Computed surface energy and mean nearest-neighbour distance for a set of films that contain oxygen

All entries in the table below, the surface energy and mean nearest-neighbour distance of 11 films that contain oxygen, are results of calculations with SevenNet-l3i5 performed in SevenNet.

| crystal | crystal structure | film | surface energy (J/m²) | mean nearest-neighbour distance (Å) |
|---|---|---|---|---|
| Al2CuAgO4(11-20) | P-6m2 | 4.4 Å | 1.228 | 1.85 |
| RhO2(001) | rutile | 4.6 Å | 1.568 | 1.88 |
| Ga2O3(100) | C2/m | 6.0 Å | 0.400 | 1.89 |
| SrMoO4(001) | I4_1/a | 9.1 Å | 0.386 | 1.93 |
| MgHf2O5(001) | Cmcm | 5.2 Å | 1.639 | 1.94 |
| ScGaIn2O6(11-20) | P-6m2 | 3.4 Å | 0.799 | 1.97 |
| GaInO3(0001) | R-3 | 19.1 Å | 0.976 | 2.01 |
| ZrO2(001) | Pnma | 14.5 Å | 0.698 | 2.02 |
| SnO2(101) | rutile | 5.3 Å | 1.299 | 2.02 |
| SrCa3O4(11-20) | R-3m | 5.2 Å | 1.485 | 2.37 |
| BaSrO2(110) | P4/mmm | 8.2 Å | 0.351 | 2.61 |

The mean nearest-neighbour distance spans a range from 1.85 Å for Al2CuAgO4(11-20) to 2.61 Å for BaSrO2(110). Knowing the surface energy of a crystal here tells us little about its mean nearest-neighbour distance, since the two do not appear to be related in any clear way.